**Crystals of space group R-3m, calculated density and mean nearest-neighbour distance**

Logged here are 10 crystals of space group R-3m with their density and mean nearest-neighbour distance, computed at the PET-OMat-S level using UPET 0.3.1. The column of mean atomic mass comes from the chemical formula, not from the calculations.

| crystal | mean atomic mass (u) | density (g/cm³) | mean nearest-neighbour distance (Å) |
|---|---|---|---|
| Zr3HfO8 | 48.3 | 7.2 | 2.21 |
| Zr3Sn3N8 | 53.0 | 6.4 | 2.13 |
| Fe4Co | 56.5 | 9.1 | 2.44 |
| RbYS2 | 59.6 | 3.6 | 2.92 |
| BaHfH6 | 40.2 | 7.1 | 2.02 |
| Hf3Ti2N5 | 70.1 | 10.7 | 2.21 |
| Co3Pd2 | 77.9 | 10.0 | 2.55 |
| Cd3HgSe4 | 106.7 | 7.4 | 2.87 |
| Ge2TeS | 76.2 | 5.4 | 2.82 |
| LiGdSe2 | 80.5 | 5.6 | 2.88 |

There is a general tendency in the table for a higher mean atomic mass to go with a larger mean nearest-neighbour distance, although it does not hold for every pair. Compare Co3Pd2 and RbYS2. Although Co3Pd2 has the higher mean atomic mass (77.9 u, with 59.6 u for RbYS2), its mean nearest-neighbour distance is smaller, at 2.55 Å against 2.92 Å. Of the crystals listed, RbYS2 has the largest mean nearest-neighbour distance, at 2.92 Å, whilst BaHfH6 has the smallest, at 2.02 Å.